For 17 crystals that contain nitrogen, longitudinal speed of sound and density were calculated with MACE-MPA-0 in MACE, and the table gives the results.

| crystal | structure | longitudinal speed of sound (km/s) | density (g/cm³) |
|---|---|---|---|
| CuSeCN | R3m | 4.08 | 3.5 |
| FeN | rock salt | 4.80 | 6.8 |
| AlIn2P2N | Pm | 5.12 | 4.6 |
| Hf2SiN4 | Cc | 5.32 | 9.0 |
| Ta3C2N | R32 | 5.62 | 14.1 |
| AlGaIn4N6 | Cm | 5.86 | 6.2 |
| Ta3Nb3C5N | Pm | 5.93 | 10.3 |
| HfTiTaN3 | P-3m1 | 6.04 | 11.6 |
| ZrHf2VN4 | Pmm2 | 6.32 | 10.2 |
| Hf2NbCN2 | I4mm | 6.38 | 11.6 |
| TaVCN | Pmm2 | 6.47 | 10.5 |
| HfNb2VN4 | Pmm2 | 6.80 | 9.3 |
| Zr2HfN3 | P2/m | 6.80 | 9.3 |
| Ta2NbN3 | R32 | 7.11 | 12.6 |
| TiVCo6N2 | Fm-3m | 7.20 | 7.7 |
| HfTi5C2N2 | C2 | 7.25 | 6.5 |
| Al5P4N | R3m | 7.97 | 2.4 |

Across these crystals, density and longitudinal speed of sound appear unrelated.